**Single layers and their ionisation energy, minimum direct gap, energy above the bulk and electron affinity**

Each row is one of 10 single layers, and the columns give its ionisation energy, minimum direct gap, energy above the bulk and electron affinity as calculated with r2SCAN+D3(BJ) using VASP.

```
crystal    ionisation energy (eV)  minimum direct gap (eV)  energy above the bulk (J/m²)  electron affinity (eV)
HfTiSe4                       5.6                     0.21                         0.371                     5.4
CaMg2Cl6                      8.6                     6.20                         0.189                     2.4
Nb3ReSe8                      5.6                     0.45                         0.426                     5.4
In2S3                         7.2                     1.63                         0.293                     5.8
Zr3Hf2S10                     6.8                     1.57                         0.331                     5.2
HfPtS4                        6.4                     1.38                         0.347                     5.2
IrBr3                         6.1                     2.15                         0.240                     3.9
SiP                           6.0                     2.20                         0.298                     3.9
Mg2H2O3                       4.0                     3.39                         0.595                     0.6
Zr2Hf3S10                     6.7                     1.55                         0.331                     5.2
```

The energy above the bulk ranges from 0.189 J/m² for CaMg2Cl6 up to 0.595 J/m² for Mg2H2O3. There is a clear tendency in the table. Crystals whose energy above the bulk is higher usually have an ionisation energy that is lower. Not every pair follows this. For Zr3Hf2S10 and IrBr3 the energy above the bulk is 0.331 J/m² and 0.240 J/m², and the ionisation energy is 6.8 eV and 6.1 eV, so Zr3Hf2S10 has the higher energy above the bulk but the higher ionisation energy.